Computed density of states near the Fermi level and work function of films with (010) faces

The following density of states near the Fermi level and work function of 14 films with (010) faces were calculated with CP2K at the PBE level. The crystal structures were relaxed beforehand with PBEsol.

| crystal | crystal structure | film | DOS within 0.2 eV of the Fermi level (states/eV per atom) | work function (eV) |
|---|---|---|---|---|
| InAgSn(010) | Amm2 | 3.5 Å | 0.623 | 4.0 |
| Ta2Nb2CN3(010) | C2/m | 7.5 Å | 0.621 | 4.1 |
| Ta2NbN3(010) | Amm2 | 7.3 Å | 0.528 | 4.3 |
| Ni2PdPtSi4(010) | – | 12 Å, Pd at the surface | 0.465 | 4.4 |
| MgSb2(010) | P2_1/m | 4.0 Å | 0.426 | 4.4 |
| HfTiSi4(010) | Amm2 | 7.2 Å | 0.639 | 4.6 |
| Ni2SiGe(010) | P2_1/m | 5.0 Å | 0.507 | 4.6 |
| PdSi(010) | Pnma | 8.6 Å | 0.415 | 4.7 |
| NiCu5(010) | C2/m | 3.8 Å | 0.576 | 4.7 |
| NiPtSi2(010) | – | 12 Å, Pt at the surface | 0.489 | 4.7 |
| Nb6AsP5(010) | Imm2 | 10.0 Å | 0.563 | 4.7 |
| NbWMo2(010) | Cmmm | 9.0 Å | 0.756 | 4.7 |
| NiCu2Pt(010) | C2/m | 7.9 Å | 1.021 | 4.8 |
| TiIrO4(010) | Cmmm | 12.9 Å | 0.475 | 5.9 |

Among these crystals, the highest density of states near the Fermi level belongs to NiCu2Pt(010) and the lowest density of states near the Fermi level to PdSi(010). No clear link between work function and density of states near the Fermi level appears among these crystals.